Calculated values of defect formation energy and maximum shift of a host atom are given below for 9 point defects in crystals that contain tellurium. All were obtained with PBEsol in VASP.

| crystal | crystal structure | defect | defect formation energy (eV) | max. shift of a host atom (Å) |
|---|---|---|---|---|
| Hf4Te4SeS3 | – | Se-on-Te antisite (site 1 of 2), sheet, cell of 36 atoms | -0.79 | 0.04 |
| Te | P3_121 | O interstitial, cell of 28 atoms | -0.58 | 0.41 |
| Mg3Cu2As2Te | P4/mmm | Cu interstitial, cell of 33 atoms | 0.36 | 0.70 |
| Mg6Te4SeS | C2/m | S interstitial, cell of 37 atoms | 0.38 | 0.99 |
| BiSbTe3 | – | Bi-on-Te antisite (next to 2 Bi and 1 Sb), sheet, cell of 20 atoms | 1.04 | 0.12 |
| Hg2TeSe | P3m1 | Hg-on-Te antisite, cell of 36 atoms | 1.34 | 0.34 |
| TlMo3Te3 | P6_3/m | Te-on-Tl antisite, cell of 28 atoms | 1.61 | 0.12 |
| MgPb3Te2Se2 | R-3m | Pb-on-Se antisite, cell of 32 atoms | 2.82 | 0.26 |
| Mg6TeSe3S2 | P3m1 | Se vacancy (site 3 of 3), cell of 47 atoms | 3.96 | 0.33 |

At the ends of the range of the maximum shift of a host atom stand the S interstitial in Mg6Te4SeS (0.99 Å) and the Se-on-Te antisite in Hf4Te4SeS3 (0.04 Å). No clear relation between the defect formation energy and the maximum shift of a host atom is found in this table. A mean maximum shift of a host atom of 0.57 Å is obtained for the 4 crystals that contain magnesium, compared with 0.21 Å for the rest.

The energies listed are for neutral defects, with the pure elements as the source and sink of atoms.